For 13 point defects in crystals that contain barium, the maximum gap near the Fermi level and distance to the site's neighbours were calculated with PBEsol using Quantum ESPRESSO 7.5, and the values are given below.

| crystal | crystal structure | defect | max. gap near the Fermi level (eV) | mean distance to neighbours (Å) |
|---|---|---|---|---|
| Ba2H3NO6 | P-62m | La-doped, cell of 24 atoms | 3.113 | 2.71 |
| Ba3SrNb2O9 | P-3m1 | N-doped, cell of 30 atoms | 1.716 | 2.18 |
| BaSrLi2H6 | P4/mmm | 8.33% O | 1.912 | 1.82 |
| BaCO3 | C2/m | 16.7% B | 4.170 | 1.37 |
| Ba2ZrSnO6 | P4/mmm | La-doped, cell of 40 atoms | 3.336 | 2.26 |
| BaSrHf2O6 | Cmmm | 8.33% N | 2.597 | 2.14 |
| BaZrO3 | I4/mcm | N-doped, cell of 30 atoms | 2.172 | 2.16 |
| BaO2 | I4/mmm | 25% F | 1.793 | 2.13 |
| Ba4Nb2O9 | P6_3/m | La-doped, cell of 30 atoms | 3.442 | 2.37 |
| BaSrTi2O6 | Amm2 | 16.7% N | 0.902 | 1.95 |
| BaO | rock salt | N-doped, cell of 32 atoms | 1.231 | 2.78 |
| Ba3Hf2SnO9 | P-3m1 | N-doped, cell of 30 atoms | 3.047 | 2.14 |
| BaNaSrClO6 | F-43m | Li-doped, cell of 40 atoms | 1.533 | 2.21 |

Across these crystals, the distance to the site's neighbours gives no clear indication of the maximum gap near the Fermi level. The largest maximum gap near the Fermi level in the table is found for BaCO3 with 16.7% B (4.170 eV), the smallest for BaSrTi2O6 with 16.7% N (0.902 eV).